## Point defects in crystals that contain aluminium: maximum atomic spin moment and maximum gap near the Fermi level

The table below lists the maximum atomic spin moment and maximum gap near the Fermi level of 11 point defects in crystals that contain aluminium, all of which I calculated with LDA in SIESTA 5.4.2. The structures used here had been relaxed beforehand with PBEsol, not with the method of the calculations themselves.

| crystal | crystal structure | defect | max. spin moment of an atom (μB) | max. gap near the Fermi level (eV) |
|---|---|---|---|---|
| Al3InO6 | R3 | Pb-doped, cell of 40 atoms | 0.2 | 1.85 |
| Al3GaO6 | R3 | Pb-doped, cell of 40 atoms | 0.2 | 2.12 |
| Al2CdSe4 | spinel | 3.12% As | 0.3 | 1.17 |
| ScAlBi2O6 | R3 | Ge-doped, cell of 30 atoms | 0.3 | 1.53 |
| Al2O3 | R-3 | Al vacancy (site 1 of 3), cell of 69 atoms | 0.3 | 5.54 |
| Al2B3N5 | Cm | Al vacancy (site 2 of 2), cell of 29 atoms | 0.4 | 3.13 |
| AlGaIn2N4 | Pc | In vacancy (site 2 of 2), cell of 31 atoms | 0.4 | 0.41 |
| AlN | wurtzite | N interstitial, cell of 37 atoms | 0.5 | 2.42 |
| AlInO3 | P6_3/mmc | Al vacancy, cell of 29 atoms | 0.5 | 2.23 |
| Al2GaN3 | Cm | Al vacancy (site 4 of 4), cell of 35 atoms | 0.6 | 2.71 |
| InAlN2 | P3m1 | Co-doped, cell of 36 atoms | 2.7 | 0.49 |

Knowing the maximum atomic spin moment of a crystal in this table tells little about its maximum gap near the Fermi level. Taking only the 4 crystals that contain indium, I get a mean maximum gap near the Fermi level of 1.25 eV. For the rest the mean is 2.66 eV.